**Mean nearest-neighbour distance and surface energy of films with (100) faces**

For each of 17 films with (100) faces, the mean nearest-neighbour distance and surface energy were calculated with MEAM in LAMMPS and entered in the table below.

| crystal | crystal structure | film | mean nearest-neighbour distance (Å) | surface energy (J/m²) |
|---|---|---|---|---|
| VPt2(100) | Immm | 9.6 Å | 2.61 | 2.752 |
| FeCo(100) | C2/m | 16.9 Å | 2.43 | 2.422 |
| Ni4Pt3(100) | C2/m | 10.7 Å | 2.54 | 2.039 |
| CoPd(100) | Pmmn | 9.2 Å | 2.54 | 2.026 |
| ZrAg(100) | P4/nmm | 8.6 Å | 2.86 | 1.992 |
| MnFeNi2(100) | I-4m2 | 3.6 Å | 2.42 | 1.975 |
| Ni5Pd2(100) | C2/m | 4.0 Å | 2.48 | 1.899 |
| CoNi6(100) | C2/m | 5.0 Å | 2.42 | 1.887 |
| Ni2Pd(100) | Immm | 6.5 Å | 2.50 | 1.821 |
| Ni3Pt(100) | C2/m | 12.7 Å | 2.50 | 1.612 |
| CoCu2(100) | I4/mmm | 6.1 Å | 2.48 | 1.590 |
| Al2Ni(100) | Immm | 7.8 Å | 2.56 | 1.582 |
| TiAl3(100) | I4/mmm | 7.8 Å | 2.83 | 1.506 |
| Al2CoNi(100) | Pmma | 4.0 Å | 2.44 | 1.489 |
| NiCu(100) | C2/m | 12.1 Å | 2.49 | 1.331 |
| Cu5Pt(100) | C2/m | 10.5 Å | 2.54 | 1.262 |
| Al2Pt(100) | I4/mcm | 9.1 Å | 2.57 | 0.849 |

FeCo(100) and Al2CoNi(100) are close in mean nearest-neighbour distance, at 2.43 Å and 2.44 Å, yet distinctly apart in surface energy, at 2.422 J/m² and 1.489 J/m². No clear relation between the mean nearest-neighbour distance and the surface energy appears in this table.